## Computed gap between filled and empty levels and defect formation energy across selenium vacancies in crystals that contain sulfur

For 10 selenium vacancies in crystals that contain sulfur I computed the gap between filled and empty levels and defect formation energy with PBE+D3(BJ) in GPAW, and the results are collected in the table below.

```
crystal      crystal structure                                                                                defect  gap between filled and empty levels (eV)  defect formation energy (eV)
Mo4Te2Se3S3                 Pm                                            Se vacancy (site 1 of 3), cell of 23 atoms                                       0.0                         2.994
W3MoSe7S                  P3m1                                            Se vacancy (site 4 of 7), cell of 35 atoms                                       0.5                         3.085
W4Se7S                    P3m1                                            Se vacancy (site 4 of 7), cell of 35 atoms                                       0.8                         3.118
Mo2SeS3                  P-3m1                                                          Se vacancy, cell of 35 atoms                                       0.2                         2.664
Mo4TeSe4S3                  Cm                                            Se vacancy (site 4 of 4), cell of 23 atoms                                       0.1                         3.127
W2Mo2Se5S3                  Pm                                            Se vacancy (site 2 of 5), cell of 23 atoms                                       0.2                         3.068
Ga4Se3S                   P3m1  Se vacancy (site 3 of 3), −2.4% biaxial strain in the (0001) plane, cell of 31 atoms                                       0.4                         2.448
Sn4Se3S5                    Pm                                            Se vacancy (site 1 of 3), cell of 23 atoms                                       0.2                         1.438
WMoSe3S                   P3m1                                            Se vacancy (site 1 of 3), cell of 23 atoms                                       0.0                         3.081
W4Se3S5                   P3m1                                            Se vacancy (site 3 of 3), cell of 35 atoms                                       0.8                         2.730
```

There is no obvious connection between the gap between filled and empty levels and the defect formation energy across these crystals.